The effective electron masses shown here were obtained from LDA calculations in CP2K 2026.2 for 7 crystals of space group P3m1. The atomic positions and cell shapes came from an earlier relaxation with PBEsol. The column with the mean atomic mass was added from the formulas and was not an output of the calculations.

```
crystal     electron mass (mₑ)  mean atomic mass (u)
Al2GaBN4                 0.416                    24
Zn4SiGeO8                0.286                    35
GaAlN2                   0.251                    31
Al2Ga3InN6               0.207                    38
ScAlIn2N4                0.183                    45
InAlN2                   0.145                    42
MgHgS2                   0.088                    72
```

- Al2GaBN4 had the largest effective electron mass of all the crystals, 0.416 mₑ, whereas the effective electron mass of MgHgS2 was the smallest, 0.088 mₑ.
- When the crystals were compared, those with a larger effective electron mass mostly had a lower mean atomic mass.
- This did not hold for Zn4SiGeO8 and GaAlN2. The effective electron mass of Zn4SiGeO8 was larger, 0.286 mₑ against 0.251 mₑ, yet its mean atomic mass was higher, 35 u against 31 u.